Below are calculated outward shift of the neighbours and maximum shift of a host atom for 6 point defects in crystals that contain nickel. Method: PBE, program: GPAW 26.7.0.

\begin{tabular}{lrrrr}
\hline
crystal & crystal structure & defect & mean outward shift of neighbours (Å) & max. shift of a host atom (Å) \\
\hline
Ga2NiS4 & – & Ga vacancy, sheet, cell of 27 atoms & -0.27 & 0.425 \\
CoNiF4 & Cmmm & F vacancy (next to 1 Co and 2 Ni), cell of 23 atoms & -0.02 & 0.087 \\
Ti7NiSi8 & Cm & Ti vacancy (site 4 of 5), cell of 31 atoms & -0.14 & 0.282 \\
TiNiSn & half-Heusler & Ni vacancy, cell of 23 atoms & -0.05 & 0.076 \\
NiRuGe4 & R-3m & Ru-on-Ni antisite, cell of 24 atoms & 0.04 & 0.047 \\
NiSi2 & fluorite & Si vacancy, cell of 23 atoms & 0.05 & 0.062 \\
\hline
\end{tabular}

The Si vacancy in NiSi2 has the largest outward shift of the neighbours in the table at 0.05 Å, and the Ga vacancy in Ga2NiS4 the smallest at −0.27 Å. There is a rough inverse trend. A larger outward shift of the neighbours usually comes with a smaller maximum shift of a host atom. This does not hold for the F vacancy in CoNiF4 and the Ni vacancy in TiNiSn, though: the outward shift of the neighbours of the F vacancy in CoNiF4 is larger (−0.02 Å compared with −0.05 Å), yet its maximum shift of a host atom is larger than that of the Ni vacancy in TiNiSn (0.087 Å compared with 0.076 Å).